## Crystals that contain yttrium: formation energy and band gap

The following 15 crystals that contain yttrium were calculated with PBE in VASP 6.6.1, and the table gives their formation energy and band gap. The mean atomic mass requires no calculation beyond the formula of each crystal.

| crystal | structure | formation energy (eV/atom) | band gap (eV) | mean atomic mass (u) |
|---|---|---|---|---|
| YCu5 | P6/mmm | −0.20 | 0.00 | 67.8 |
| YAl8Ni4 | I4/mmm | −0.60 | 0.00 | 41.5 |
| YSc3AlN5 | Imm2 | −1.62 | 0.29 | 32.1 |
| YScInN3 | Pm | −1.06 | 1.22 | 48.5 |
| CsYCd8 | C2/m | −0.08 | 0.00 | 112.1 |
| La2YNbO7 | Ama2 | −3.36 | 2.99 | 52.0 |
| YSc3InN5 | R3m | −1.39 | 0.52 | 40.9 |
| YB2C2 | P4/mbm | −0.51 | 0.00 | 26.9 |
| YVCoAu | Amm2 | −0.05 | 0.00 | 98.9 |
| YSc3GaN5 | R3m | −1.44 | 0.36 | 36.4 |
| Y2PTe2Se | P-3m1 | −0.75 | 0.00 | 90.5 |
| YAl2P | P6_222 | −0.35 | 0.00 | 43.5 |
| Cs2YAuI6 | P4/mmm | −1.26 | 0.00 | 131.3 |
| YC2 | I4/mmm | 1.51 | 0.00 | 37.6 |
| YAl2BiO6 | R32 | −2.68 | 2.64 | 44.8 |

The band gap and the formation energy broadly move in opposite directions: a larger band gap usually comes with a lower formation energy. A counterexample is YScInN3 against YSc3AlN5: its band gap is larger (1.22 eV against 0.29 eV), but its formation energy of −1.06 eV/atom is higher than the −1.62 eV/atom of YSc3AlN5.

As usual for PBE, the calculated band gaps are expected to be smaller than measured values.